The table below lists the density of states near the Fermi level, minimum optical phonon frequency and basal-plane product of resistivity and mean free path of 9 crystals of space group P-6m2, all calculated with r2SCAN in the unnamed plane-wave code.

| crystal | DOS within 0.2 eV of the Fermi level (states/eV per atom) | min. optical phonon at Γ (cm⁻¹) | basal-plane product of resistivity and mean free path (×10⁻¹⁶ Ω m²) |
|---|---|---|---|
| VRuN2 | 0.72 | -189.57 | 7.70 |
| TaMoC2 | 0.49 | 152.22 | 8.52 |
| AgAu2Sn | 0.45 | 71.65 | 10.17 |
| TiAl2Ag | 0.43 | 93.21 | 13.37 |
| TiNb2N3 | 0.38 | 161.99 | 14.98 |
| Mo2GeC | 0.37 | 182.15 | 19.87 |
| Mo2SiC | 0.35 | 190.07 | 19.36 |
| HfTaN2 | 0.32 | 111.88 | 19.78 |
| W2MoC3 | 0.16 | 150.92 | 20.91 |

No crystal here exceeds W2MoC3 in basal-plane product of resistivity and mean free path, which reaches 20.91 ×10⁻¹⁶ Ω m², and none falls below VRuN2, at 7.70 ×10⁻¹⁶ Ω m². Crystals with a higher density of states near the Fermi level tend to have a smaller basal-plane product of resistivity and mean free path. Compare Mo2GeC and Mo2SiC: the density of states near the Fermi level is higher for Mo2GeC (0.37 states/eV per atom, against 0.35 states/eV per atom), while the basal-plane product of resistivity and mean free path is larger (19.87 ×10⁻¹⁶ Ω m², against 19.36 ×10⁻¹⁶ Ω m²). The table gives the phonon frequencies of the structure. Where a frequency appears with a minus sign, it is in fact imaginary, and the structure in this form is unstable.